# Computed values for crystals that contain magnesium: Poisson's ratio, Debye temperature and electronic permittivity

For 8 crystals that contain magnesium I ran PBE calculations in VASP 6.6.1. The table shows the resulting Poisson's ratio, Debye temperature and electronic permittivity.

```
crystal      structure  Poisson's ratio  elastic Debye temperature (K)  electronic relative permittivity
Mg2HfGeO6           R3            0.280                            543                              3.91
Rb2CaMgF6        Fm-3m            0.257                            393                              2.15
CaMgAsI           Pmm2            0.409                            125                              5.35
MgSe       zinc blende            0.340                            252                              4.65
MgZn6CdS8        P-42m            0.312                            326                              5.68
Mg2SeS           P-4m2            0.341                            297                              4.34
MgTe       zinc blende            0.337                            190                              5.50
MgGeN2            R-3m            0.195                            793                              6.38
```

Of all the entries, MgGeN2 comes out with the highest electronic permittivity (6.38), while the lowest electronic permittivity belongs to Rb2CaMgF6 (2.15). In this set, the electronic permittivity and the Poisson's ratio don't seem to be connected in any obvious way.